For 9 crystals of space group P31m, band gaps were computed with Quantum ESPRESSO 7.5 at the LDA level and are collected below. Crystal structures were relaxed beforehand with PBEsol. No calculation enters the mean atomic mass, which is fixed by the formula.

| crystal | mean atomic mass (u) | band gap (eV) |
|---|---|---|
| Pt6Si2Ge | 144.4 | 0.000 |
| Mg3Zn2CdTe6 | 90.1 | 1.172 |
| Al2GaB3N6 | 20.0 | 3.890 |
| ScAl2In3N6 | 44.0 | 1.301 |
| Al6Sb3AsP2 | 55.3 | 0.183 |
| AlGa2B3N6 | 23.6 | 3.716 |
| TiCoGe | 59.8 | 0.000 |
| YSc3Al3In2N9 | 36.7 | 1.523 |
| AlGa2In3N6 | 49.6 | 0.580 |

In general, mean atomic mass falls as band gap rises in this set. An exception is Mg3Zn2CdTe6, whose band gap of 1.172 eV exceeds that of Al6Sb3AsP2 (0.183 eV), yet whose mean atomic mass (90.1 u) is higher than that of Al6Sb3AsP2 (55.3 u). A mean band gap of 2.729 eV is found for the 3 crystals that contain gallium. The remaining crystals average 0.697 eV.